Minimum direct gap, density and volume per atom of crystals of space group R-3 that contain sulfur, as calculated

What you see in the table are the minimum direct gap, density and volume per atom of 6 crystals of space group R-3 that contain sulfur, calculated with PBEsol using VASP 6.6.1. We didn't compute the mean atomic mass. It is set by the formula of each crystal.

| crystal | minimum direct gap (eV) | density (g/cm³) | volume per atom (Å³) | mean atomic mass (u) |
|---|---|---|---|---|
| AgSbS2 | 0.78 | 5.6 | 21.7 | 73.4 |
| AgAsS2 | 1.21 | 5.0 | 20.5 | 61.7 |
| AgPS2 | 1.65 | 4.2 | 19.9 | 50.7 |
| AlInS3 | 1.68 | 4.1 | 19.4 | 47.6 |
| LuScB2S6 | 1.96 | 3.7 | 19.6 | 43.4 |
| Na6InAuS4 | 1.04 | 3.2 | 24.6 | 48.2 |

If you scan the minimum direct gap column, the top value belongs to LuScB2S6 with 1.96 eV and the bottom value to AgSbS2 with 0.78 eV. In general, a larger minimum direct gap comes with a smaller volume per atom in this table, with some exceptions.

LuScB2S6 and AlInS3 go against the trend. LuScB2S6 has the larger minimum direct gap of the two (1.96 eV versus 1.68 eV), but its volume per atom of 19.6 Å³ is larger than the 19.4 Å³ we get for AlInS3. In the series AgPS2 1.65 eV, AgAsS2 1.21 eV, AgSbS2 0.78 eV we swap one element for the next one down its group, and each swap lowers the minimum direct gap.